### Computed longitudinal speed of sound, Poisson's ratio and elastic constant C13 of crystals of space group I-4

In the following table you will find 19 crystals of space group I-4 together with their longitudinal speed of sound, Poisson's ratio and elastic constant C13. All of these numbers were calculated with PET-MAD-S 1.6+D3(BJ) in UPET 0.3.1.

| crystal | longitudinal speed of sound (km/s) | Poisson's ratio | C13 (GPa) |
|---|---|---|---|
| GeSnTe4 | 2.5 | 0.25 | 19.5 |
| HfTiS4 | 2.7 | 0.28 | 15.8 |
| GaInAg2Te4 | 3.3 | 0.36 | 39.6 |
| InAsS4 | 3.4 | 0.28 | 22.7 |
| TiSnS4 | 3.4 | 0.24 | 21.0 |
| GaInAg2Se4 | 3.5 | 0.39 | 47.1 |
| AlGaAg2Se4 | 3.8 | 0.36 | 48.8 |
| AlGa4Sb5 | 4.1 | 0.27 | 39.2 |
| GaInAg2S4 | 4.1 | 0.39 | 55.2 |
| Ga4InAs5 | 4.6 | 0.25 | 46.3 |
| AlGaAg2S4 | 4.6 | 0.36 | 56.8 |
| GaCu2BSe4 | 4.7 | 0.29 | 61.2 |
| Al5Sb4As | 4.8 | 0.27 | 42.0 |
| AlGa4As5 | 4.9 | 0.25 | 49.7 |
| Ga4SbAsP2 | 5.0 | 0.24 | 49.2 |
| AlGa4P5 | 6.2 | 0.25 | 59.6 |
| ZnAlBS4 | 6.2 | 0.28 | 60.2 |
| Mg2SiSnN4 | 7.9 | 0.26 | 128.9 |
| Al5AsN4 | 9.2 | 0.25 | 130.7 |

Crystals with a higher elastic constant C13 mostly have a higher longitudinal speed of sound as well. GaInAg2S4 and Al5Sb4As go against this: with 55.2 GPa against 42.0 GPa, GaInAg2S4 has the higher elastic constant C13, while its longitudinal speed of sound (4.1 km/s) is lower than that of Al5Sb4As (4.8 km/s). For AlGa4P5 59.6 GPa, AlGa4As5 49.7 GPa, AlGa4Sb5 39.2 GPa, where one element is replaced by the next heavier member of its group, the elastic constant C13 goes down every time.

Whether all of these crystals can be made is not something these calculations reveal, and some exist only on paper.